In this example, VASP and PBE were used to calculate the effective hole mass, mean nearest-neighbour distance and formation energy for 11 crystals of four elements, and the results are collected in the table below. The mean atomic mass in the table is not a calculated result. It follows directly from the chemical formula.

| crystal | structure | hole mass (mₑ) | mean nearest-neighbour distance (Å) | mean atomic mass (u) | formation energy (eV/atom) |
|---|---|---|---|---|---|
| Mg3Zn2Cd3O8 | Pmm2 | 2.44 | 2.150 | 42 | -1.6733 |
| BaSn2PbO6 | P4_2/mcm | 1.45 | 2.222 | 68 | -1.7678 |
| HfTiPb2O6 | P4/mmm | 0.46 | 2.161 | 74 | -2.4185 |
| CaZn2HgS4 | P3m1 | 0.41 | 2.451 | 62 | -0.8360 |
| CsRbMg2Cl6 | P-6m2 | 2.09 | 2.746 | 48 | -1.9765 |
| SiSnCO6 | P2 | 2.51 | 1.531 | 28 | -1.5977 |
| KZrAuS3 | Cmcm | 0.62 | 2.615 | 71 | -1.1073 |
| BaCuAgO2 | C2/c | 0.91 | 2.053 | 68 | -1.2529 |
| LuY2Bi3O9 | P31m | 0.59 | 2.306 | 75 | -2.3343 |
| Pb5Te3SeS | I4mm | 0.15 | 3.082 | 153 | -0.4369 |
| MgAg2SiS4 | Pmn2_1 | 1.06 | 2.282 | 50 | -0.6543 |

- One trend stands out: when the effective hole mass is larger, the mean atomic mass is in most cases lower.
- Exceptions do occur, such as KZrAuS3 compared with CaZn2HgS4. With 0.62 mₑ against 0.41 mₑ, KZrAuS3 has the larger effective hole mass, but its mean atomic mass (71 u) is higher than that of CaZn2HgS4 (62 u).
- Among these crystals, SiSnCO6 has the largest effective hole mass (2.51 mₑ). The smallest value, 0.15 mₑ, is found for Pb5Te3SeS.